A survey of point defects in crystals that contain sodium: computed distance to the site's neighbours and change in volume per atom

The table below collects the distance to the site's neighbours and change in volume per atom of 14 point defects in crystals that contain sodium, all of which were calculated at the PET-OMat-S level with UPET 0.3.1.

\begin{tabular}{lrrrr}
\hline
crystal & crystal structure & defect & mean distance to neighbours (Å) & change in volume (\%) \\
\hline
NaCoO2 & P6\_3/mmc & Pt-doped, cell of 32 atoms & 2.04 & 3.291 \\
Na3LiI4 & P-43m & Cd-doped, cell of 32 atoms & 2.93 & 1.919 \\
NaLi7O4 & P-43m & Ag-doped, cell of 48 atoms & 2.37 & 1.354 \\
BaNa2BrN & P4/mmm & 12.5\% Cd & 2.11 & 1.148 \\
NaCrSe2 & R-3m & 14.3\% Pt & 2.55 & 0.972 \\
Na3Sn & I4/mmm & In-doped, cell of 32 atoms & 3.47 & 0.846 \\
NaS & P-62m & 8.33\% Cl & 2.84 & 0.832 \\
NaScO2 & R-3m & 25\% Hf, +4.5\% biaxial strain in the (0001) plane & 2.14 & 0.601 \\
Na5AuSO2 & P4/mmm & Pb-doped, cell of 36 atoms & 2.22 & 0.503 \\
Na5MnO4 & Pmn2\_1 & 6.25\% N & 1.74 & 0.331 \\
KNaSe & half-Heusler & P-doped, cell of 24 atoms & 3.17 & 0.059 \\
NaInSe2 & R-3m & 14.3\% Ti & 2.65 & -1.358 \\
NaSc2AgTe2Se2 & P4/mmm & Ni-doped, cell of 32 atoms & 2.70 & -1.458 \\
NaH & rock salt & Li-doped, cell of 32 atoms & 2.27 & -2.556 \\
\hline
\end{tabular}

Of the crystals in the table, Pt-doped NaCoO2 has the largest change in volume per atom, at 3.291 %, while Li-doped NaH has the smallest, at -2.556 %. Within this table, the distance to the site's neighbours and the change in volume per atom show no clear relation to each other.